### Results for crystals that contain hafnium: volumes per atom

Using CP2K at the PBEsol level, we calculated the volumes per atom of 10 crystals that contain hafnium. The values are listed below. Unlike the other columns, the mean atomic mass was not calculated. It is fixed by the formula of each crystal.

| crystal | structure | mean atomic mass (u) | volume per atom (Å³) |
|---|---|---|---|
| Hf3Rh3Si2Ge | P-6 | 108 | 15.681 |
| HfSi | NiAs type | 103 | 19.599 |
| HfGaNi | P-62m | 102 | 14.962 |
| HfC | P6_3mc | 95 | 14.219 |
| Hf3InN4 | Pm-3m | 88 | 11.824 |
| HfNiRu2Si4 | Pm | 69 | 14.259 |
| ZrHf2TaO8 | Pmm2 | 63 | 10.663 |
| HfNb7N8 | Cmmm | 59 | 10.648 |
| ZrHfO4 | Pban | 56 | 10.982 |
| HfSi2SnO8 | I-4m2 | 40 | 10.925 |

The volume per atom ranges from 10.648 Å³ for HfNb7N8 to 19.599 Å³ for HfSi. If the crystals are compared in pairs, the one with the larger volume per atom usually also has the higher mean atomic mass. The trend does not hold everywhere. Compare ZrHfO4 and ZrHf2TaO8, with a volume per atom of 10.982 Å³ and 10.663 Å³ respectively. Although ZrHfO4 has the larger volume per atom, its mean atomic mass of 56 u is lower than the 63 u found for ZrHf2TaO8. Comparing HfSi2SnO8 with HfNb7N8 gives another counter-example: the volume per atom of HfSi2SnO8 is 10.925 Å³ and that of HfNb7N8 is 10.648 Å³, so HfSi2SnO8 has the larger volume per atom, but its mean atomic mass is lower, at 40 u against 59 u. The 3 crystals that contain oxygen have a mean volume per atom of 10.857 Å³, compared with 14.456 Å³ for the others.